# Films with (11-20) faces: electron affinity, ionisation energy and band gap

The following table gives electron affinity, ionisation energy and band gap for 8 films with (11-20) faces. Each value is a calculated one. The method is WC, and the program is PySCF. All structures were first relaxed with PBEsol. The calculations here used those structures.

\begin{tabular}{lrrrrr}
\hline
crystal & crystal structure & film & electron affinity (eV) & ionisation energy (eV) & band gap (eV) \\
\hline
AlP(11-20) & wurtzite & 3.9 Å & 3.896 & 6.077 & 2.182 \\
Al2AsP(11-20) & R3m & 3.9 Å & 3.968 & 6.048 & 2.080 \\
AlInAsP(11-20) & P3m1 & 4.1 Å & 3.661 & 5.651 & 1.990 \\
Al2SbP(11-20) & R3m & 4.1 Å & 3.874 & 5.702 & 1.827 \\
Pb2TeS(11-20) & R-3m & 8.7 Å & 3.622 & 4.629 & 1.007 \\
CdPbTe2(11-20) & R-3m & 4.4 Å & 3.880 & 4.870 & 0.990 \\
GeSnTeSe(11-20) & R3m & 8.4 Å & 4.055 & 4.646 & 0.591 \\
Ge5Te2Se2S(11-20) & R3m & 8.0 Å & 4.236 & 4.814 & 0.578 \\
\hline
\end{tabular}

The band gap is largest for AlP(11-20), at 2.182 eV. It is smallest for Ge5Te2Se2S(11-20), at 0.578 eV. Crystals with a larger band gap mostly have a higher ionisation energy as well. An exception is Pb2TeS(11-20). Its band gap of 1.007 eV is larger than the 0.578 eV of Ge5Te2Se2S(11-20). Its ionisation energy of 4.629 eV is lower than the 4.814 eV of Ge5Te2Se2S(11-20). The mean band gap is 0.791 eV for the 4 crystals that contain tellurium. It is 2.020 eV for the remaining ones.